The table below lists the mean nearest-neighbour distance, Poisson's ratio and density of 7 crystals of the Cu3Au type, as calculated with PBEsol in Quantum ESPRESSO 7.5.

\begin{tabular}{lrrr}
\hline
crystal & mean nearest-neighbour distance (Å) & Poisson's ratio & density (g/cm³) \\
\hline
SrCa3 & 3.939 & 0.2993 & 2.00 \\
Li3Ag & 2.844 & 0.3034 & 3.28 \\
CaLa3 & 3.684 & 0.2611 & 5.36 \\
TiNi3 & 2.517 & 0.2845 & 8.25 \\
TiPd3 & 2.736 & 0.2894 & 10.53 \\
TiPt3 & 2.754 & 0.2973 & 17.79 \\
CuIr3 & 2.677 & 0.3195 & 19.59 \\
\hline
\end{tabular}

No clear tendency links the density with the Poisson's ratio in this set of crystals. Consider the series TiNi3 0.2845, TiPd3 0.2894, TiPt3 0.2973. Only one element is exchanged, moving down a group, and the Poisson's ratio increases with every step. The Poisson's ratio is highest for CuIr3, which reaches 0.3195, and lowest for CaLa3, which has 0.2611.